For 6 crystals of four elements, I calculated the Debye temperature, elastic constant C11, density and Fermi velocity with r2SCAN, using the unnamed code. The values are collected below.

```json
[
  {"crystal": "TiNbCN", "structure": "P4/mmm", "elastic Debye temperature (K)": 828, "C11 (GPa)": 549.63, "density (g/cm³)": 6.6, "mean Fermi velocity (×10⁵ m/s)": 7.749},
  {"crystal": "HfTiCO", "structure": "P4/mmm", "elastic Debye temperature (K)": 599, "C11 (GPa)": 462.39, "density (g/cm³)": 9.6, "mean Fermi velocity (×10⁵ m/s)": 6.362},
  {"crystal": "MnCoIrGe", "structure": "F-43m", "elastic Debye temperature (K)": 364, "C11 (GPa)": 278.29, "density (g/cm³)": 12.1, "mean Fermi velocity (×10⁵ m/s)": 6.340},
  {"crystal": "TaAlNiRu", "structure": "P4mm", "elastic Debye temperature (K)": 334, "C11 (GPa)": 266.75, "density (g/cm³)": 11.0, "mean Fermi velocity (×10⁵ m/s)": 3.014},
  {"crystal": "TiTaAlRu", "structure": "P4mm", "elastic Debye temperature (K)": 346, "C11 (GPa)": 324.05, "density (g/cm³)": 9.3, "mean Fermi velocity (×10⁵ m/s)": 2.625},
  {"crystal": "TiNbAlMo", "structure": "F-43m", "elastic Debye temperature (K)": 384, "C11 (GPa)": 222.06, "density (g/cm³)": 6.7, "mean Fermi velocity (×10⁵ m/s)": 2.172}
]
```

There is a general tendency for the elastic constant C11 to be higher in crystals whose Fermi velocity is higher, with some departures. This does not hold for MnCoIrGe and TiTaAlRu. Although the Fermi velocity of MnCoIrGe is higher (6.340 ×10⁵ m/s compared with 2.625 ×10⁵ m/s), its elastic constant C11 is lower (278.29 GPa compared with 324.05 GPa). Of the crystals listed, TiNbCN has the highest elastic constant C11, at 549.63 GPa, while TiNbAlMo has the lowest, at 222.06 GPa.